The table lists the surface energy and mean nearest-neighbour distance of 11 films with (11-20) faces, calculated with PET-MAD-S 1.6 in UPET 0.3.1.

\begin{tabular}{lrrrr}
\hline
crystal & crystal structure & film & surface energy (J/m²) & mean nearest-neighbour distance (Å) \\
\hline
BeSnAs2(11-20) & R3m & 3.9 Å & 0.600 & 2.299 \\
ZrHfC2(11-20) & R-3m & 6.6 Å & 3.510 & 2.171 \\
GaInSb2(11-20) & R3m & 4.4 Å & 0.412 & 2.663 \\
MgZn4SeS4(11-20) & R3m & 5.8 Å & 0.566 & 2.298 \\
Ge2Sn3C(11-20) & P3m1 & 8.3 Å & 0.651 & 2.404 \\
NaTlF2(11-20) & R-3m & 7.0 Å & 0.330 & 2.265 \\
K2Be2AsP(11-20) & P-6m2 & 5.7 Å & 0.629 & 2.431 \\
BeGeAs2(11-20) & R3m & 9.7 Å & 0.858 & 2.279 \\
Ti2Ga(11-20) & P6\_3/mmc & 9.0 Å & 2.040 & 2.651 \\
ZnSe(11-20) & wurtzite & 8.0 Å & 0.391 & 2.394 \\
VGe2B(11-20) & P3m1 & 3.6 Å & 0.621 & 2.191 \\
\hline
\end{tabular}

The table reveals no clear link between the mean nearest-neighbour distance and the surface energy. GaInSb2(11-20) and Ti2Ga(11-20) have nearly the same mean nearest-neighbour distance (2.663 Å and 2.651 Å) but clearly different surface energies (0.412 J/m² and 2.040 J/m²).